**Results for crystals of two elements: Fermi velocity, maximum zone-centre phonon frequency without LO shift and minimum optical phonon frequency**

For 10 crystals of two elements, the table gives the Fermi velocity, maximum zone-centre phonon frequency without LO shift and minimum optical phonon frequency as calculated with PBEsol in VASP.

```
crystal   structure  mean Fermi velocity (×10⁵ m/s)  max. phonon at Γ, no LO shift (cm⁻¹)  min. optical phonon at Γ (cm⁻¹)
InCu3    Cu3Au type                           11.33                                 211.3                            110.9
Al3Sn          C2/m                           11.18                                 309.2                             14.6
InSn      NiAs type                           10.42                                 124.8                             74.8
In2Ir        P4/mmm                            8.12                                 203.4                             89.2
Na3Hg         Fm-3m                            8.04                                 143.7                             63.4
CuPt           R-3m                            7.45                                 244.1                            114.0
HfP2         P6/mmm                            7.25                                 297.0                            108.2
TaPt         P4/mmm                            6.29                                 162.6                            118.9
MnB2         P6/mmm                            4.93                                 890.2                            390.4
HfBe2        P6/mmm                            4.86                                 629.1                            369.6
```

The minimum optical phonon frequency ranges from 14.6 cm⁻¹ for Al3Sn to 390.4 cm⁻¹ for MnB2. Crystals with a higher minimum optical phonon frequency tend to have a lower Fermi velocity. An exception is InCu3: its minimum optical phonon frequency is higher than that of Na3Hg (110.9 cm⁻¹ against 63.4 cm⁻¹), yet its Fermi velocity is higher (11.33 ×10⁵ m/s against 8.04 ×10⁵ m/s).